# Results for crystals of space group I-4m2: densities of states near the Fermi level

For 9 crystals of space group I-4m2, the densities of states near the Fermi level were calculated with LDA in Quantum ESPRESSO 7.5. The values are collected in the following table. The geometries had been optimized with PBE prior to the calculations reported here. The column with the mean atomic mass is derived from the formula and not from any calculation.

```
crystal    mean atomic mass (u)  DOS within 0.2 eV of the Fermi level (states/eV per atom)
TiVO4                     27.13                                                      0.561
FeNiB2                    34.04                                                      0.663
MgNiPCl                   37.36                                                      0.715
CoSbO4                    40.78                                                      0.420
TiMoC                     51.94                                                      0.596
YCoCuP2                   54.67                                                      0.339
CdNiPCl                   59.38                                                      0.640
HfCoNiSi2                 70.46                                                      0.785
AlGa2Sb2N                 70.66                                                      0.341
```

No clear trend connects the density of states near the Fermi level with the mean atomic mass among these crystals. Splitting the table by whether the crystals contain nickel gives a mean density of states near the Fermi level of 0.701 states/eV per atom for those 4 and 0.451 states/eV per atom for the rest. The density of states near the Fermi level ranges from 0.339 states/eV per atom for YCoCuP2 to 0.785 states/eV per atom for HfCoNiSi2.